What follows is a table of elastic constant C11, density of states near the Fermi level and volume per atom for 17 crystals of space group I4/mmm, all of it calculated with PBEsol in VASP.

| crystal | C11 (GPa) | DOS within 0.2 eV of the Fermi level (states/eV per atom) | volume per atom (Å³) |
|---|---|---|---|
| Hg | 37.5 | 0.24 | 24.069 |
| BaRh2P2 | 191.2 | 0.63 | 19.152 |
| Mg2Ag | 81.9 | 0.26 | 19.105 |
| KN2 | 27.4 | 0.62 | 17.972 |
| Li3In | 26.4 | 0.38 | 17.906 |
| CaRu2As2 | 236.8 | 0.30 | 17.719 |
| SrNi2Ge2 | 168.6 | 0.63 | 17.350 |
| LaRh2Si2 | 246.6 | 0.52 | 17.128 |
| InCuAg2 | 118.2 | 0.30 | 16.418 |
| CaRh2Si2 | 245.7 | 0.32 | 16.348 |
| Nb2W3 | 445.8 | 0.52 | 16.313 |
| NbW4 | 511.8 | 0.34 | 16.031 |
| CaCu2Si2 | 188.4 | 0.30 | 15.792 |
| Pd3Mo | 332.9 | 0.75 | 14.499 |
| YNi2P2 | 289.1 | 0.30 | 13.642 |
| Cu2PtRh | 298.9 | 1.51 | 12.944 |
| HfTi2CN2 | 503.1 | 0.37 | 10.356 |

As a rule of thumb, the elastic constant C11 and the volume per atom pull in opposite directions here: where the elastic constant C11 is higher, the volume per atom tends to be smaller. LaRh2Si2 and CaCu2Si2 break the pattern. With 246.6 GPa, LaRh2Si2 has the higher elastic constant C11 (against 188.4 GPa for CaCu2Si2), while its volume per atom of 17.128 Å³ is larger than the 15.792 Å³ of CaCu2Si2. Likewise, NbW4 has a higher elastic constant C11 than Cu2PtRh (511.8 GPa and 298.9 GPa), while the volume per atom of NbW4, 16.031 Å³, is larger than the 12.944 Å³ of Cu2PtRh. The highest elastic constant C11 in the table belongs to NbW4, at 511.8 GPa, and the lowest to Li3In, at 26.4 GPa.